**Computed change in volume per atom, substitution energy and distance to the site's neighbours for a set of antimony-doped crystals**

For 14 antimony-doped crystals, the change in volume per atom, substitution energy and distance to the site's neighbours were calculated with r2SCAN+D3(BJ) using VASP, and the results are collected in the table below.

| crystal | crystal structure | defect | change in volume (%) | substitution energy (eV) | mean distance to neighbours (Å) |
|---|---|---|---|---|---|
| Pt3Se5S | Cm | Sb-doped, cell of 27 atoms | -1.072 | 0.006 | 2.648 |
| GaIn3Te2Se2 | P3m1 | Sb-doped, cell of 32 atoms | -0.788 | 1.478 | 2.812 |
| PtSnS4 | P-3m1 | Sb-doped, cell of 24 atoms | -0.571 | 1.030 | 2.616 |
| MoTeSe | P-6m2 | Sb-doped, cell of 24 atoms | -0.282 | 1.151 | 2.760 |
| BiS2 | C2/m | Sb-doped, cell of 36 atoms | -0.122 | 0.339 | 2.710 |
| ZrSnSe3S | P3m1 | Sb-doped, cell of 24 atoms | 0.360 | 0.819 | 2.741 |
| ZrHf2SeS5 | P3m1 | Sb-doped, cell of 36 atoms | 0.638 | 2.809 | 2.932 |
| Mo2TeSeS2 | P3m1 | Sb-doped, cell of 24 atoms | 0.886 | 1.800 | 2.743 |
| TiMoSe2S2 | P3m1 | Sb-doped, cell of 24 atoms | 0.909 | 1.794 | 2.950 |
| Al8Se7S | Pm | Sb-doped, cell of 32 atoms | 0.973 | 3.040 | 2.624 |
| In2SeS | Pm | Sb-doped, cell of 32 atoms | 1.559 | 2.195 | 2.761 |
| Ga2SeS | R3m | Sb-doped, cell of 28 atoms | 1.702 | 2.203 | 2.589 |
| TaMoSeS3 | P3m1 | Sb-doped, cell of 24 atoms | 1.883 | 2.740 | 2.905 |
| HfTiSe2S2 | P2/m | Sb-doped, cell of 24 atoms | 2.485 | 3.890 | 2.639 |

The change in volume per atom and the substitution energy broadly move together: crystals with a larger change in volume per atom mostly show a higher substitution energy. Compare Sb-doped BiS2 with Sb-doped GaIn3Te2Se2: the former has the larger change in volume per atom, at -0.122 % against -0.788 %, but its substitution energy of 0.339 eV is lower than the 1.478 eV of Sb-doped GaIn3Te2Se2. Sb-doped HfTiSe2S2 tops the table for substitution energy with 3.890 eV, while Sb-doped Pt3Se5S comes last with 0.006 eV.

All defects are treated as neutral. Their energies refer to atoms exchanged with the pure elements.